# Point defects in crystals that contain selenium and their defect formation energy, maximum shift of a host atom and outward shift of the neighbours

The defect formation energy, maximum shift of a host atom and outward shift of the neighbours shown here for 9 point defects in crystals that contain selenium were not measured but calculated, with MACE-MPA-0+D3(BJ) as implemented in MACE.

```
crystal,crystal structure,defect,defect formation energy (eV),max. shift of a host atom (Å),mean outward shift of neighbours (Å)
Hf3SeS5,P3m1,"Se vacancy, cell of 35 atoms",3.095,0.104,0.098
BaSe,rock salt,"Se vacancy, cell of 31 atoms",0.077,0.079,0.079
GaIn3Se3S,P3m1,"Se-on-S antisite, cell of 32 atoms",0.134,0.040,0.039
Mo2Se3S,P3m1,"Se-on-S antisite, cell of 24 atoms",0.395,0.028,0.028
WMo3Se2S6,P-6m2,"W-on-Mo antisite (site 1 of 2), cell of 36 atoms",0.122,0.033,0.003
W2TeSeS2,P3m1,"Te vacancy, cell of 23 atoms",1.159,0.136,-0.105
Mo4TeSe7,P3m1,"Mo vacancy (site 1 of 4), cell of 47 atoms",2.705,0.199,-0.129
W4TeSe7,Pm,"Se vacancy (site 4 of 7), cell of 23 atoms",3.142,0.295,-0.190
Ga3InSe3S,P3m1,"Se vacancy (site 1 of 3), cell of 31 atoms",1.696,0.354,-0.332
```

The maximum shift of a host atom was largest for the Se vacancy in Ga3InSe3S, at 0.354 Å, and smallest for the Se-on-S antisite in Mo2Se3S, at 0.028 Å. In most cases, a larger maximum shift of a host atom was accompanied by a smaller outward shift of the neighbours. An exception to this tendency was the Se vacancy in Hf3SeS5: its maximum shift of a host atom was larger than that of the Se-on-S antisite in Mo2Se3S (0.104 Å against 0.028 Å), yet its outward shift of the neighbours was larger (0.098 Å against 0.028 Å). Among the crystals in the table, 3 contain tellurium. Their mean maximum shift of a host atom was 0.210 Å, while that of the others was 0.106 Å.